## Ionisation energy and electron affinity of films with (010) faces

The ionisation energy and electron affinity of 12 films with (010) faces were calculated with PBE in VASP 6.6.1 and are tabulated below. The calculations use structures relaxed earlier with PBEsol.

<table>
<tr><th>crystal</th><th>crystal structure</th><th>film</th><th>ionisation energy (eV)</th><th>electron affinity (eV)</th></tr>
<tr><td>SrSiN2(010)</td><td>P2_1/c</td><td>7.3 Å</td><td>3.5</td><td>1.673</td></tr>
<tr><td>HfO2(010)</td><td>P2_1/c</td><td>10.3 Å</td><td>3.6</td><td>1.868</td></tr>
<tr><td>Li3AuS2(010)</td><td>Ibam</td><td>11.2 Å</td><td>4.2</td><td>1.990</td></tr>
<tr><td>LiAuTe4(010)</td><td>P2/c</td><td>8.8 Å</td><td>4.2</td><td>3.575</td></tr>
<tr><td>Si2N2O(010)</td><td>Cmc2_1</td><td>5.5 Å</td><td>6.4</td><td>3.706</td></tr>
<tr><td>ZnCdHgTe3(010)</td><td>Imm2</td><td>6.7 Å</td><td>5.0</td><td>3.772</td></tr>
<tr><td>ScGe2SbTe5(010)</td><td>Cm</td><td>11.9 Å</td><td>4.7</td><td>3.856</td></tr>
<tr><td>GeSnTeSe(010)</td><td>Cm</td><td>10.4 Å</td><td>4.5</td><td>4.013</td></tr>
<tr><td>Ga2Se3(010)</td><td>Cc</td><td>11.7 Å</td><td>5.4</td><td>4.045</td></tr>
<tr><td>ZrHfSe2O2(010)</td><td>–</td><td>7 Å, Se at the surface</td><td>4.4</td><td>4.202</td></tr>
<tr><td>PdSeS(010)</td><td>P2_1/c</td><td>5.8 Å</td><td>5.2</td><td>4.618</td></tr>
<tr><td>CuAgSnSe3(010)</td><td>Cm</td><td>8.3 Å</td><td>5.1</td><td>5.016</td></tr>
</table>

- The highest ionisation energy, 6.4 eV, belongs to Si2N2O(010), the lowest, 3.5 eV, to SrSiN2(010).
- The electron affinity broadly follows the ionisation energy: crystals whose ionisation energy is higher mostly have a larger electron affinity.
- Although the ionisation energy of Si2N2O(010) is higher than that of ZrHfSe2O2(010) (6.4 eV against 4.4 eV), its electron affinity is smaller (3.706 eV against 4.202 eV).